This table collects calculated entropy at 298 K, transverse speed of sound, elastic constant C44 and linear thermal expansion coefficient at 300 K for 20 crystals with the half-Heusler structure, obtained with PET-OMAD-S in UPET 0.3.1.

| crystal | entropy at 298 K (J/(K·mol of atoms)) | transverse speed of sound (km/s) | C44 (GPa) | linear thermal expansion at 300 K (×10⁻⁶/K) |
|---|---|---|---|---|
| LiInGe | 33.9 | 2.45 | 35.06 | 20.20 |
| LiGaGe | 30.0 | 2.78 | 40.99 | 18.89 |
| CaAuBi | 44.9 | 1.75 | 31.81 | 17.10 |
| YPtSb | 38.8 | 2.33 | 54.75 | 9.22 |
| ScPtSb | 35.2 | 2.36 | 62.27 | 8.56 |
| ScNiSb | 30.8 | 3.04 | 60.48 | 10.76 |
| ScAuSi | 30.9 | 2.38 | 59.20 | 9.02 |
| YAuPb | 44.8 | 1.77 | 39.15 | 13.54 |
| LiTlGe | 39.6 | 1.72 | 25.28 | 23.30 |
| MgPtSb | 36.7 | 1.95 | 38.64 | 13.17 |
| TiNiGe | 26.2 | 3.49 | 87.61 | 8.69 |
| LiAlGe | 25.1 | 3.62 | 48.25 | 13.22 |
| ScCuSn | 32.7 | 2.87 | 54.56 | 13.28 |
| MgNiAs | 30.3 | 2.78 | 44.90 | 14.46 |
| TiCoSb | 28.5 | 3.05 | 63.69 | 8.70 |
| MgCuSb | 34.6 | 2.48 | 44.69 | 17.56 |
| HfNiSn | 34.0 | 2.56 | 62.10 | 8.36 |
| ZrPtGe | 33.9 | 2.38 | 71.71 | 6.58 |
| ZrPdSn | 35.3 | 2.46 | 55.90 | 9.15 |
| MgAgSn | 39.8 | 1.72 | 23.87 | 14.39 |

The entropy at 298 K ranges from 25.1 J/(K·mol of atoms) for LiAlGe to 44.9 J/(K·mol of atoms) for CaAuBi. As a tendency, entropy at 298 K and transverse speed of sound move in opposite directions across these crystals. Compare HfNiSn and ScAuSi: the entropy at 298 K is 34.0 J/(K·mol of atoms) for HfNiSn and 30.9 J/(K·mol of atoms) for ScAuSi, yet the transverse speed of sound of HfNiSn, 2.56 km/s, is higher than that of ScAuSi, 2.38 km/s. Another counterexample is found in MgCuSb and ZrPtGe. With 34.6 J/(K·mol of atoms), MgCuSb has a higher entropy at 298 K than ZrPtGe with 33.9 J/(K·mol of atoms), while its transverse speed of sound (2.48 km/s) is higher than that of ZrPtGe (2.38 km/s). The 3 crystals that contain gold have a mean entropy at 298 K of 40.2 J/(K·mol of atoms), the others a mean of 33.3 J/(K·mol of atoms). In the series LiAlGe 25.1 J/(K·mol of atoms), LiGaGe 30.0 J/(K·mol of atoms), LiInGe 33.9 J/(K·mol of atoms), LiTlGe 39.6 J/(K·mol of atoms), one element moves down its group, and the entropy at 298 K rises at each step.